This table holds calculated change in volume per atom and density of states near the Fermi level for 12 point defects in crystals that contain selenium. The calculations used PBE+D3(BJ) as implemented in the unnamed code.

| crystal | crystal structure | defect | change in volume (%) | DOS within 0.4 eV of the Fermi level (states/eV per atom) |
|---|---|---|---|---|
| Ga2GeSe | R3m | Zn-doped, cell of 64 atoms | −0.152 | 0.166 |
| AuSe | C2/m | Zn-doped, cell of 32 atoms | −1.611 | 0.222 |
| GeSeS | P-3m1 | 12.5% In | 1.657 | 0.246 |
| PtSeS | P3m1 | 11.1% Cl | 1.993 | 0.255 |
| VWSeS3 | P3m1 | Br-doped, cell of 24 atoms | 0.053 | 0.315 |
| W2Mo2Te5Se3 | Pm | As-doped, cell of 24 atoms | −1.855 | 0.327 |
| TaWSeS3 | P3m1 | 25% Nb | −0.044 | 0.351 |
| HfTaSe3S | Cm | 16.7% Sb | 1.052 | 0.360 |
| Cu2TeSe | Pmm2 | In-doped, cell of 32 atoms | 3.970 | 0.378 |
| ZrTi2Se5S | P3m1 | 20% Bi | 4.008 | 0.384 |
| Pt3Se4S2 | P3m1 | 25% Br | 4.284 | 0.437 |
| NbWSe4 | P-6m2 | Sb-doped, cell of 24 atoms | 4.203 | 0.535 |

A higher density of states near the Fermi level mostly goes with a larger change in volume per atom in this table. As-doped W2Mo2Te5Se3 runs against this: its density of states near the Fermi level is higher than that of GeSeS with 12.5% In (0.327 states/eV per atom against 0.246 states/eV per atom), yet its change in volume per atom is smaller (−1.855 % against 1.657 %). Zn-doped Ga2GeSe sits at the bottom in density of states near the Fermi level with 0.166 states/eV per atom. Sb-doped NbWSe4 sits at the top with 0.535 states/eV per atom.